### Calculated formation energy, volume per atom and density of crystals that contain antimony

Calculated values of formation energy, volume per atom and density are given for 8 crystals that contain antimony. All calculations were carried out in GPAW at the PBE level.

```
crystal        structure  formation energy (eV/atom)  volume per atom (Å³)  density (g/cm³)
Li2BSb           Heusler                        0.40                15.266            3.982
TaSbO5              Cmcm                       -1.86                18.587            4.884
AlGa2InSb4            Cm                       -0.15                31.425            5.075
AlGaIn4Sb3As3         Cm                       -0.19                30.637            5.176
Ba3SrBiSb           Pmmm                       -0.83                43.919            5.232
AlIn5Sb6              Cm                       -0.13                35.051            5.257
GaIn4Sb5              Cm                       -0.14                34.797            5.430
Y2ScSb3             Immm                       -1.09                28.299            5.751
```

For the crystals listed here, the density and the formation energy appear to be unrelated. Of the crystals listed, Li2BSb has the highest formation energy, 0.40 eV/atom, and TaSbO5 has the lowest formation energy, -1.86 eV/atom. Averaged over the 4 crystals that contain indium, the formation energy is -0.15 eV/atom. For the remaining crystals the mean is -0.84 eV/atom.